Overview of substitution energy and distance to the site's neighbours in antimony-doped crystals

The substitution energy and distance to the site's neighbours shown here for 19 antimony-doped crystals come from PBE+D3(BJ) calculations run in the unnamed plane-wave code.

| crystal | crystal structure | defect | substitution energy (eV) | mean distance to neighbours (Å) |
|---|---|---|---|---|
| Pt2TeSeS2 | Pm | Sb-doped, cell of 48 atoms | -0.1 | 2.65 |
| PtSeS | C2/m | Sb-doped, cell of 36 atoms | 0.1 | 2.65 |
| Pt2Se3S | P3m1 | Sb-doped, cell of 24 atoms | 0.3 | 2.64 |
| PtSnTe4 | P2/m | Sb-doped, cell of 24 atoms | 0.4 | 3.00 |
| WMo2SnTe8 | Pm | Sb-doped, cell of 24 atoms | 0.5 | 2.80 |
| ZrGeTe4 | Cmc2_1 | Sb-doped, cell of 36 atoms | 0.7 | 2.93 |
| TiPtSe4 | P-3m1 | Sb-doped, cell of 36 atoms | 0.9 | 2.68 |
| PtSnS4 | P-3m1 | Sb-doped, +2% biaxial strain in the (0001) plane, cell of 24 atoms | 1.0 | 2.64 |
| Ga2TeSe | P3m1 | Sb-doped, cell of 48 atoms | 1.4 | 2.63 |
| Ta3NbSeS7 | P3m1 | Sb-doped, cell of 48 atoms | 1.4 | 2.96 |
| GeSnS4 | I4_1/a | Sb-doped, cell of 60 atoms | 1.5 | 2.51 |
| SnSeS | P3m1 | Sb-doped, −1.2% biaxial strain in the (0001) plane, cell of 27 atoms | 1.7 | 2.92 |
| GaIn7TeSe7 | P3m1 | Sb-doped, cell of 64 atoms | 1.9 | 2.78 |
| Mo4Se3S5 | P3m1 | Sb-doped, cell of 36 atoms | 2.3 | 2.74 |
| Zr2Hf3Se10 | P-3m1 | Sb-doped, cell of 45 atoms | 2.5 | 2.89 |
| HfSnSe2S2 | P3m1 | Sb-doped, cell of 24 atoms | 3.1 | 2.90 |
| NbWSe4 | P-6m2 | Sb-doped, cell of 24 atoms | 3.6 | 2.71 |
| NbW2MoSe8 | P3m1 | Sb-doped, cell of 48 atoms | 4.3 | 2.68 |
| WMoS2O2 | P-6m2 | Sb-doped, −1% biaxial strain in the (0001) plane, cell of 24 atoms | 4.9 | 2.24 |

The largest distance to the site's neighbours in the table belongs to Sb-doped PtSnTe4 (3.00 Å), the smallest to Sb-doped WMoS2O2 (2.24 Å). Distance to the site's neighbours shows no clear dependence on substitution energy here. The defects are neutral, and their energies are for atoms exchanged with the pure elements.